We calculated band gap, ionisation energy, electron affinity and mean nearest-neighbour distance for 11 films that contain gallium. The method was PBEsol and the program was GPAW. The results are collected in the table below.

\begin{tabular}{lrrrrrr}
\hline
crystal & crystal structure & film & band gap (eV) & ionisation energy (eV) & electron affinity (eV) & mean nearest-neighbour distance (Å) \\
\hline
AlGa2As3(100) & Imm2 & 6.0 Å & 0.19 & 5.15 & 4.957 & 2.455 \\
Al2Ga2InAs5(11-20) & R3m & 6.1 Å & 0.24 & 5.15 & 4.910 & 2.471 \\
AlGa2In2As5(010) & Cm & 6.2 Å & 0.36 & 5.12 & 4.754 & 2.490 \\
Ga2SbAs(11-20) & P3m1 & 6.2 Å & 0.45 & 5.04 & 4.593 & 2.497 \\
GaIn4Sb5(100) & Imm2 & 9.1 Å & 0.67 & 4.58 & 3.912 & 2.742 \\
Ga2AsCl(100) & Pmn2\_1 & 6.0 Å & 0.68 & 5.41 & 4.728 & 2.342 \\
GaSb(11-20) & wurtzite & 8.6 Å & 0.92 & 4.82 & 3.904 & 2.625 \\
GaInSb2(11-20) & P3m1 & 4.4 Å & 1.27 & 5.09 & 3.817 & 2.647 \\
CsGaSe3(010) & P2\_1/c & 19.2 Å & 1.75 & 4.32 & 2.562 & 2.633 \\
Al4GaAs5(010) & Cm & 4.0 Å & 1.78 & 5.58 & 3.804 & 2.403 \\
GaAgAsBr(010) & Cc & 4.2 Å & 2.14 & 5.69 & 3.543 & 2.440 \\
\hline
\end{tabular}

On the whole, a higher ionisation energy goes with a smaller mean nearest-neighbour distance in this table. A few crystals may not follow this. Not every pair fits. Compare GaInSb2(11-20) (ionisation energy 5.09 eV, mean nearest-neighbour distance 2.647 Å) with GaSb(11-20) (ionisation energy 4.82 eV, mean nearest-neighbour distance 2.625 Å). The ionisation energy is higher for GaInSb2(11-20), and yet the mean nearest-neighbour distance is larger. For the mean nearest-neighbour distance, the two ends of the range are GaIn4Sb5(100) and Ga2AsCl(100). GaIn4Sb5(100) sits at the top with 2.742 Å, and Ga2AsCl(100) sits at the bottom with 2.342 Å.